### The mean nearest-neighbour distance and density of crystals of three elements

We look at 20 crystals of three elements in this table. The columns hold the mean nearest-neighbour distance and density. Every value was calculated with Quantum ESPRESSO using PBE.

```
crystal,mean nearest-neighbour distance (Å),density (g/cm³)
TiWSi4 (F222),2.515,6.860
K2NiF4 (I4/mmm),2.208,3.245
NiPdP (P-62m),2.344,8.494
In3Sb2P (I-4m2),2.745,5.221
Ga8Sb7As (F-43m),2.635,5.284
Sn4Se5S3 (Cm),2.669,4.995
CoCuAu (P3m1),2.588,12.659
NbNiSi4 (F222),2.602,5.253
KSrCl3 (P4/mbm),2.963,2.281
LaTaO4 (I-4m2),2.047,6.485
YHfTi2 (Pmm2),3.006,6.801
YAlGe (Cmcm),2.804,5.091
ScGaN2 (R3m),2.011,4.479
Sc3GaN4 (Pm),2.077,4.152
Zn2TeS (P-4m2),2.471,4.902
NbCrP (Pnma),2.418,7.147
LaOF (R-3m),2.469,5.933
BaCu2As2 (C2/m),2.655,6.540
Fe2Ni2N (P4/mmm),2.037,7.539
GaIn3O6 (R32),2.100,6.848
```

In this table, knowing the density of a crystal tells you little about its mean nearest-neighbour distance. The two are not clearly linked.